**Formation energy and volume per atom for crystals of space group P2_1/m**

This section collects formation energy and volume per atom for 8 crystals of space group P2_1/m. All values are my own PBE+U results from VASP.

```
crystal    formation energy (eV/atom)  volume per atom (Å³)
LiLa3MnO7                      −3.221                 12.75
SmGdLu2S6                      −2.374                 23.01
CrMoO3F2                       −2.385                 13.87
LiVSiO5                        −2.699                 11.82
Na3VS2O9                       −2.156                 12.85
Cr3PbO7                        −1.899                 11.94
Mn3PbO7                        −1.716                 11.76
VMn2Pb2O8                      −1.805                 15.90
```

- The volume per atom is largest for SmGdLu2S6 and smallest for Mn3PbO7.
- In this set, knowing the volume per atom of a crystal tells little about its formation energy.
- Although the volume per atom of LiLa3MnO7 (12.75 Å³) is close to that of Na3VS2O9 (12.85 Å³), their values of formation energy, −3.221 eV/atom and −2.156 eV/atom, are well separated.